For 8 point defects in crystals that contain zirconium, the distance to the site's neighbours and change in volume per atom were calculated with PBE+D3(BJ), using VASP 6.6.1, and are summarised in the table.

| crystal | crystal structure | defect | mean distance to neighbours (Å) | change in volume (%) |
|---|---|---|---|---|
| ZrSnSe2S2 | Pm | I-doped, cell of 24 atoms | 3.020 | 3.8 |
| ZrHfSnSe6 | P3m1 | Te-doped, cell of 36 atoms | 2.875 | 0.9 |
| Zr2HfSeS5 | P3m1 | Br-doped, cell of 36 atoms | 2.779 | 0.0 |
| ZrMoS4 | P-6m2 | 25% As | 2.876 | -0.1 |
| Zr2Hf3Te5S5 | P3m1 | 25% Sc | 2.482 | -0.3 |
| ZrHfSeS3 | P3m1 | As-doped, cell of 36 atoms | 2.685 | -0.9 |
| ZrTiS4 | P-3m1 | 12.5% P | 2.493 | -1.7 |
| ZrTeSe | P-6m2 | 25% As | 2.596 | -3.5 |

Of the crystals listed, I-doped ZrSnSe2S2 has the largest distance to the site's neighbours, at 3.020 Å, and Zr2Hf3Te5S5 with 25% Sc the smallest, at 2.482 Å. A larger distance to the site's neighbours mostly goes with a larger change in volume per atom. One departure from this is found for ZrTeSe with 25% As compared with Zr2Hf3Te5S5 with 25% Sc. The distance to the site's neighbours is larger for ZrTeSe with 25% As (2.596 Å against 2.482 Å), but the change in volume per atom is smaller (-3.5 % against -0.3 %). A mean distance to the site's neighbours of 2.791 Å is obtained for the 5 crystals that contain selenium, compared with 2.617 Å for the rest.